The following table summarizes the volume per atom and Young's modulus calculated for 13 crystals that contain sulfur, where every calculation used PET-OMAD-S in UPET.

| crystal | volume per atom (Å³) | Young's modulus (GPa) |
|---|---|---|
| Cd4HgS5 (P6_3mc) | 24.9 | 43.9 |
| LiAgS2 (Pnnm) | 17.5 | 43.0 |
| CaHf2W2S6 (P4/mmm) | 18.9 | 100.5 |
| Cu2HgSnSeS3 (Cm) | 21.6 | 58.2 |
| Zn7CdTeSe3S4 (Pm) | 22.1 | 69.8 |
| AlAgSeS (P-4) | 22.3 | 49.1 |
| NiS (rock salt) | 12.6 | 119.9 |
| SiS2 (Cc) | 22.9 | 42.8 |
| Mg2HgSe2S (Cmc2_1) | 25.7 | 35.3 |
| CuS2 (Pa-3) | 15.5 | 80.9 |
| LiIn2BiS2 (I-4m2) | 26.8 | 32.5 |
| La2WS6 (R-3) | 22.6 | 29.6 |
| BiSb3Te4S2 (Cm) | 29.5 | 38.5 |

The volume per atom tends to decrease as the Young's modulus increases, so that crystals whose Young's modulus is higher mostly show a smaller volume per atom. For Zn7CdTeSe3S4 and LiAgS2 the tendency does not hold. With 69.8 GPa, the Young's modulus of Zn7CdTeSe3S4 is higher than the 43.0 GPa of LiAgS2, yet its volume per atom, 22.1 Å³, is larger than 17.5 Å³.